# Notes on crystals of space group P4/mmm: volume per atom and density

We consider 9 crystals of space group P4/mmm. Their volume per atom and density were computed in VASP 6.6.1 at the PBE level and are listed below. The mean atomic mass depends only on the formula. It is therefore not an outcome of the calculations.

```
crystal    volume per atom (Å³)  density (g/cm³)  mean atomic mass (u)
Ge2Sn                      24.2             6.03                 87.99
ZrO                        15.1             5.89                 53.61
Al2B4Bi                    13.3             5.47                 43.74
Sn4SeS3                    25.7             5.24                 81.25
Mg3Cd2Te3                  27.9             5.06                 85.07
Al6W                       17.0             4.84                 49.39
RuBrCl4                    27.0             3.31                 53.80
Si5Br2                     22.5             3.17                 42.89
Si3B2C2                    14.0             2.21                 18.56
```

The volume per atom reaches its maximum for Mg3Cd2Te3 and its minimum for Al2B4Bi. The two values are 27.9 Å³ and 13.3 Å³. Crystals with a higher mean atomic mass tend to have a larger volume per atom as well. The rule is not strict.

Not every pair follows this. Ge2Sn has a mean atomic mass of 87.99 u, and RuBrCl4 one of 53.80 u. The volume per atom of Ge2Sn is smaller, however, at 24.2 Å³ compared with 27.0 Å³. In mean atomic mass, Al2B4Bi and Si5Br2 are nearly alike, at 43.74 u and 42.89 u. In volume per atom they differ clearly, at 13.3 Å³ and 22.5 Å³.